Silver-doped crystals: change in volume per atom and distance to the site's neighbours

This entry collects 13 silver-doped crystals. For each one I list the change in volume per atom and distance to the site's neighbours, calculated in MACE at the MACE-MPA-0 level.

```
crystal	crystal structure	defect	change in volume (%)	mean distance to neighbours (Å)
CoNi3Si8	Pm-3m	Ag-doped, cell of 24 atoms	4.2	2.547
MgWO4	P2/c	Ag-doped, cell of 24 atoms	3.2	2.259
In2Cu2SeS3	C2	Ag-doped, cell of 32 atoms	1.8	2.562
MoN	P6_3/mmc	Ag-doped, cell of 32 atoms	1.7	2.293
CaPdBr6	R-3	Ag-doped, cell of 32 atoms	1.3	2.714
Pd2Si	antifluorite	Ag-doped, cell of 24 atoms	1.1	2.556
AlMo3	Pm-3n	Ag-doped, cell of 32 atoms	0.5	2.816
Pb6Te2SeS3	P2/m	Ag-doped, cell of 24 atoms	0.2	3.186
Pt	fcc	Ag-doped, cell of 27 atoms	0.1	2.811
Cd3Hg3Te4Se2	Cm	Ag-doped, cell of 24 atoms	-1.0	2.769
Cu3Sn2Bi	P-3m1	Ag-doped, cell of 36 atoms	-1.3	2.744
PbF2	fluorite	Ag-doped, cell of 24 atoms	-2.3	2.645
Ba2TaBiO6	R-3	Ag-doped, cell of 30 atoms	-2.7	2.921
```

Of all rows, Ag-doped Pb6Te2SeS3 shows the largest distance to the site's neighbours, at 3.186 Å. The smallest distance to the site's neighbours belongs to Ag-doped MgWO4, at 2.259 Å. Where the distance to the site's neighbours is larger, the change in volume per atom is usually smaller. The rule is not strict. Compare Ag-doped AlMo3 and Ag-doped PbF2. The distance to the site's neighbours of Ag-doped AlMo3 is larger (2.816 Å against 2.645 Å), and still its change in volume per atom is larger (0.5 % against -2.3 %). There is one more case of this kind. Although the distance to the site's neighbours of Ag-doped Pb6Te2SeS3 (3.186 Å) is larger than that of Ag-doped Cu3Sn2Bi (2.744 Å), the change in volume per atom of Ag-doped Pb6Te2SeS3 is larger, 0.2 % compared with -1.3 % for Ag-doped Cu3Sn2Bi. Ag-doped CoNi3Si8 and Ag-doped Pd2Si have nearly the same distance to the site's neighbours (2.547 Å and 2.556 Å), but clearly different changes in volume per atom (4.2 % and 1.1 %).